**Computed elastic constant C12, transverse speed of sound, Young's modulus and volume per atom across crystals that contain platinum**

Listed here are 12 crystals that contain platinum with their elastic constant C12, transverse speed of sound, Young's modulus and volume per atom, each obtained from a PET-OMat-S calculation in UPET 0.3.1.

```
crystal	C12 (GPa)	transverse speed of sound (km/s)	Young's modulus (GPa)	volume per atom (Å³)
Zr4Pt7Ge6 (Im-3m)	137.05	1.40	69	17.267
CuPtSn2 (P-3m1)	93.04	1.50	64	20.134
Pd3Pt (Cu3Au type)	165.57	1.79	124	15.325
Cu3Pt (Cu3Au type)	150.95	2.24	168	12.838
Cu4Pt (R-3m)	114.47	2.30	164	12.819
Al3CoPtIr (P4mm)	130.28	2.30	158	13.389
NbGaPt (half-Heusler)	129.30	2.33	154	18.712
Al2PtIr (P4/mmm)	131.59	2.41	199	14.261
CoCuPt (P3m1)	132.54	2.44	210	13.113
FeNiPtW (P4mm)	91.18	2.55	255	13.661
FeCoNiPt (P4/mmm)	132.91	2.72	236	12.390
AlNi6Pt (P4/mmm)	159.79	2.85	218	11.678
```

Among these crystals, AlNi6Pt has the highest transverse speed of sound (2.85 km/s) and Zr4Pt7Ge6 the lowest (1.40 km/s). Looking across the table, transverse speed of sound and Young's modulus tend to rise together, although the trend is not strict. For NbGaPt and Cu3Pt, things go the other way: NbGaPt leads in transverse speed of sound with 2.33 km/s against 2.24 km/s, but its Young's modulus is lower, at 154 GPa compared with 168 GPa.